### Calculated elastic constant C44, Young's modulus, elastic constant C11 and density of crystals that contain tin

Calculations with PBE in the unnamed code provided the elastic constant C44, Young's modulus, elastic constant C11 and density of 7 crystals that contain tin, which are summarized in the table below.

| crystal | structure | C44 (GPa) | Young's modulus (GPa) | C11 (GPa) | density (g/cm³) |
|---|---|---|---|---|---|
| GeSnC2 | R3m | 92.9 | 251.69 | 292 | 6.232 |
| HfZn2SnO6 | R3 | 71.4 | 187.67 | 255 | 7.335 |
| ZnCdGeSnO6 | R3 | 22.2 | 104.83 | 256 | 6.088 |
| Sn2SeS | P4/mmm | 18.9 | 74.73 | 89 | 5.460 |
| SnTe | rock salt | 16.4 | 67.33 | 115 | 6.214 |
| ZrSn3S8 | R-3m | 19.9 | 56.10 | 71 | 3.976 |
| SnO2 | P3_121 | 7.9 | 17.68 | 20 | 4.520 |

When the crystals are compared pairwise, the one with the higher density mostly has the higher Young's modulus too. Not every pair follows the rule. For HfZn2SnO6 the density is 7.335 g/cm³ and for GeSnC2 it is 6.232 g/cm³, yet the Young's modulus of HfZn2SnO6 (187.67 GPa) is lower than that of GeSnC2 (251.69 GPa).